### Selenium vacancies in crystals that contain selenium compared by outward shift of the neighbours and maximum shift of a host atom

The following table brings together 8 selenium vacancies in crystals that contain selenium, with outward shift of the neighbours and maximum shift of a host atom for each, as calculated with PET-MAD-S 1.6+D3(BJ) in the program UPET 0.3.1.

```
crystal,crystal structure,defect,mean outward shift of neighbours (Å),max. shift of a host atom (Å)
GeSn3Se8,P2/m,"Se vacancy (site 2 of 4), cell of 23 atoms",0.182,0.738
WMoSe2S2,P3m1,"Se vacancy (site 2 of 4), cell of 35 atoms",0.039,0.044
Bi4Te3Se3,R3m,"Se vacancy (site 1 of 3), cell of 29 atoms",-0.050,0.097
ZnCd3Se4,P3m1,"Se vacancy (site 2 of 4), cell of 31 atoms",-0.080,0.923
ZnCdSeS,P3m1,"Se vacancy, cell of 35 atoms",-0.244,1.159
Ga4Se3S,P3m1,"Se vacancy (site 3 of 3), cell of 31 atoms",-0.277,0.288
BaCu2Se2,I4/mmm,"Se vacancy, cell of 24 atoms",-0.299,0.302
Na3SbSe4,I-43m,"Se vacancy, cell of 31 atoms",-0.327,0.327
```

Comparing the maximum shift of a host atom with the outward shift of the neighbours reveals no obvious pattern among these crystals. Of all the crystals listed, the Se vacancy in ZnCdSeS has the largest maximum shift of a host atom, namely 1.159 Å, and the Se vacancy in WMoSe2S2 the smallest, namely 0.044 Å.